## Maximum shift of a host atom, outward shift of the neighbours and gap between filled and empty levels of point defects in crystals that contain selenium

The maximum shift of a host atom, outward shift of the neighbours and gap between filled and empty levels in this table came from r2SCAN+D3(BJ) calculations run in VASP, one for each of the 8 point defects in crystals that contain selenium.

```
crystal,crystal structure,defect,max. shift of a host atom (Å),mean outward shift of neighbours (Å),gap between filled and empty levels (eV)
Sb2Te2Se,Cm,"Te vacancy (site 1 of 4), cell of 29 atoms",0.621,-0.2,0.448
Sc2Sb4Te3Se6,Cm,"Se vacancy (site 5 of 6), cell of 29 atoms",0.964,-0.1,0.112
In2TeSe,Pmn2_1,"In vacancy (site 1 of 4), cell of 31 atoms",1.648,-0.4,0.000
Bi2Sb2Te5Se,Pm,"Te-on-Sb antisite (next to 1 Se and 5 Te), cell of 30 atoms",0.169,0.0,0.000
HfPtSnSe6,P3m1,"Sn vacancy, cell of 35 atoms",0.268,0.0,0.000
GaInSe2,R3m,"Ga vacancy, cell of 27 atoms",1.192,-0.5,0.000
W2Se3S,P3m1,"Se vacancy (site 1 of 3), cell of 23 atoms",0.095,-0.1,0.678
Al4Se3S,Cm,"Al-on-S antisite, cell of 32 atoms",0.541,0.4,0.292
```

The largest maximum shift of a host atom in the table belonged to the In vacancy in In2TeSe (1.648 Å), and the smallest maximum shift of a host atom belonged to the Se vacancy in W2Se3S (0.095 Å). We saw outward shift of the neighbours run against maximum shift of a host atom in the main, so that a larger maximum shift of a host atom usually went with a smaller outward shift of the neighbours. The Al-on-S antisite in Al4Se3S and the Se vacancy in W2Se3S were among the cases that broke the trend. With 0.541 Å, the Al-on-S antisite in Al4Se3S had a maximum shift of a host atom that was larger than the 0.095 Å of the Se vacancy in W2Se3S, and still its outward shift of the neighbours of 0.4 Å was larger than the -0.1 Å of the Se vacancy in W2Se3S.